**Mean nearest-neighbour distance, minimum optical phonon frequency, maximum zone-centre phonon frequency without LO shift and formation energy of crystals of space group R3m**

The table below holds mean nearest-neighbour distance, minimum optical phonon frequency, maximum zone-centre phonon frequency without LO shift and formation energy for 12 crystals of space group R3m. All values were calculated with PET-OMAD-S using UPET.

```
crystal     mean nearest-neighbour distance (Å)  min. optical phonon at Γ (cm⁻¹)  max. phonon at Γ, no LO shift (cm⁻¹)  formation energy (eV/atom)
Hg5Te4Se                                   2.77                               12                                160.05                       −0.14
Cd4HgRh2Si                                 2.64                               40                                333.83                       −0.05
Cd4Te2SeS                                  2.65                               25                                264.35                       −0.46
AlIn4N5                                    2.07                               53                                736.98                       −0.23
AlGa3SbP3                                  2.38                               76                                397.66                       −0.31
In2B3As2P3                                 2.14                              −26                                752.00                        0.06
GaInSb2N4                                  2.10                               72                                599.51                        0.40
Ti3VWC5                                    2.12                               92                                705.43                       −0.67
Zn5Te2Se2S                                 2.45                               33                                306.37                       −0.55
GePb5C4                                    2.33                               23                                520.76                        1.31
Ge7Sn3                                     2.53                               32                                261.39                        0.05
ZnAlPS                                     2.32                               86                                454.17                       −0.71
```

Range of mean nearest-neighbour distance: from 2.07 Å for AlIn4N5 to 2.77 Å for Hg5Te4Se. Where the mean nearest-neighbour distance is larger, the maximum zone-centre phonon frequency without LO shift is mostly lower. In2B3As2P3 and GaInSb2N4 go against the trend. Mean nearest-neighbour distance: 2.14 Å and 2.10 Å. Maximum zone-centre phonon frequency without LO shift: 752.00 cm⁻¹ and 599.51 cm⁻¹, so the maximum zone-centre phonon frequency without LO shift of In2B3As2P3 is higher. Phonon table: frequencies listed as negative are imaginary. Any imaginary frequency means the structure is unstable in this form.